Mean nearest-neighbour distance, isotopically pure lattice thermal conductivity at 300 K and density of crystals that contain palladium

Below are the mean nearest-neighbour distance, isotopically pure lattice thermal conductivity at 300 K and density of 7 crystals that contain palladium. They were calculated with UPET, using PET-MAD-S 1.6+D3(BJ).

<table>
<tr><th>crystal</th><th>mean nearest-neighbour distance (Å)</th><th>lattice thermal conductivity at 300 K, single isotopes (W/(m K))</th><th>density (g/cm³)</th></tr>
<tr><td>ZrPdSn (half-Heusler)</td><td>2.738</td><td>19</td><td>8.32</td></tr>
<tr><td>HfPdSn (half-Heusler)</td><td>2.723</td><td>20</td><td>10.79</td></tr>
<tr><td>TiPdSn (half-Heusler)</td><td>2.659</td><td>16</td><td>7.83</td></tr>
<tr><td>Cs2PdCl4 (P4/mmm)</td><td>2.659</td><td>1</td><td>3.38</td></tr>
<tr><td>Rb2PdCl4 (P4/mmm)</td><td>2.607</td><td>1</td><td>3.18</td></tr>
<tr><td>K2PdCl4 (P4/mmm)</td><td>2.569</td><td>1</td><td>2.76</td></tr>
<tr><td>PdO2 (CdI2 type)</td><td>2.012</td><td>162</td><td>6.89</td></tr>
</table>

Crystals with a higher density mostly had a higher isotopically pure lattice thermal conductivity at 300 K as well. ZrPdSn was an exception when compared with PdO2. Its density was higher, 8.32 g/cm³ against 6.89 g/cm³, and yet its isotopically pure lattice thermal conductivity at 300 K was lower, 19 W/(m K) against 162 W/(m K).